**The density, formation energy and volume per atom of crystals of the CsCl type, as calculated**

Here are 9 crystals of the CsCl type with their density, formation energy and volume per atom, calculated with PET-MAD-S 1.6 using UPET. The average atomic mass column needs no calculation beyond the formula itself.

| crystal | mean atomic mass (u) | density (g/cm³) | formation energy (eV/atom) | volume per atom (Å³) |
|---|---|---|---|---|
| VRu | 76 | 9.4 | -0.29 | 13.4 |
| RuGe | 87 | 10.6 | -0.23 | 13.6 |
| InCu | 89 | 8.8 | 0.12 | 16.9 |
| InBr | 97 | 5.1 | -0.81 | 31.5 |
| ZrAg | 100 | 8.1 | 0.04 | 20.4 |
| BeAu | 103 | 13.1 | -0.06 | 13.0 |
| AgSn | 113 | 8.6 | 0.21 | 22.0 |
| NaPb | 115 | 7.0 | -0.22 | 27.3 |
| LaIn | 127 | 6.9 | -0.60 | 30.5 |

Crystals with a larger volume per atom mostly have a lower density, though not in every case. RuGe and VRu go the other way. The volume per atom is 13.6 Å³ for RuGe and 13.4 Å³ for VRu, so larger for RuGe, but the density of RuGe is higher, 10.6 g/cm³ against 9.4 g/cm³. Although its atoms take up more room, RuGe comes out denser than VRu. Its mean atomic mass is 87 u, compared with 76 u for VRu, and that more than makes up for the larger volume per atom. InBr has the largest volume per atom in the table, at 31.5 Å³, and BeAu the smallest, at 13.0 Å³.